The table below lists the formation energy and maximum atomic spin moment of 11 crystals that contain sulfur, as calculated with PBE in VASP 6.6.1. The mean atomic mass is given for reference. It is determined by the formula rather than by the calculations.

| crystal | formation energy (eV/atom) | max. spin moment of an atom (μB) | mean atomic mass (u) |
|---|---|---|---|
| In2FeS4 (spinel) | -0.448 | 3.261 | 59 |
| LaGd3S6 (P3m1) | -2.032 | 6.767 | 80 |
| SrMnSO (Pmmm) | -1.469 | 3.672 | 48 |
| VSn3TeS7 (R3m) | -0.387 | 0.992 | 63 |
| NaNiCuS2 (P3m1) | -0.513 | 0.611 | 42 |
| Gd2Se2S (P-6m2) | -1.713 | 6.771 | 101 |
| EuCdTeS (R3m) | -1.092 | 6.581 | 106 |
| Co2SO (R-3m) | -0.255 | 1.947 | 41 |
| SrFeSO (Pmmm) | -1.297 | 2.926 | 48 |
| MnCd3S4 (Amm2) | -0.611 | 4.289 | 65 |
| FeAuSO (Cmme) | -0.190 | 3.459 | 75 |

- In most cases, the crystals whose maximum atomic spin moment is larger are also those whose mean atomic mass is higher.
- The tendency does not hold in every case. Compare SrMnSO and VSn3TeS7: the former has the larger maximum atomic spin moment (3.672 μB against 0.992 μB), but its mean atomic mass is lower (48 u against 63 u).
- Among these crystals, Gd2Se2S has the largest maximum atomic spin moment and NaNiCuS2 the smallest.